## Crystals that contain tungsten: mean nearest-neighbour distance and formation energy

This page gathers mean nearest-neighbour distance and formation energy for 12 crystals that contain tungsten. None of these numbers are measured. They come from PBEsol calculations run in Quantum ESPRESSO 7.5. The mean atomic mass column is not computed by the method. It is fixed by the formula of each crystal.

```
crystal   structure  mean nearest-neighbour distance (Å)  mean atomic mass (u)  formation energy (eV/atom)
AlPtW6         Pm-3                               2.5333                165.64                     −0.0651
Sr2MgWO6       I4/m                               2.0673                 47.94                     −2.8490
Ir3WO8         C2/m                               1.9607                 74.04                     −1.1607
VWN2          P-6m2                               2.1036                 65.70                     −0.9435
Ta3WO8         Cmmm                               2.0003                 71.22                     −2.4720
NiW2       fluorite                               2.4736                142.12                      0.8094
TiWTe8         P422                               2.8213                125.25                     −0.2017
Hf2WMoN4      P-6m2                               2.1698                 86.60                     −1.0163
ZrW5N6         C2/m                               2.0835                 91.21                     −0.3755
W5MoN6         P3m1                               1.9846                 91.60                     −0.2439
VW2N3         P-6m2                               2.1254                 76.77                     −0.7257
AlFe2W      Heusler                               2.5073                 80.63                     −0.2255
```

TiWTe8 comes out on top in mean nearest-neighbour distance, at 2.8213 Å, while Ir3WO8 sits at the bottom with 1.9607 Å. Crystals with a higher formation energy tend to have a larger mean nearest-neighbour distance as well, though not in every case. An example that breaks the pattern: W5MoN6 (formation energy −0.2439 eV/atom, mean nearest-neighbour distance 1.9846 Å) and Hf2WMoN4 (formation energy −1.0163 eV/atom, mean nearest-neighbour distance 2.1698 Å). Although the formation energy of W5MoN6 is higher, its mean nearest-neighbour distance is smaller.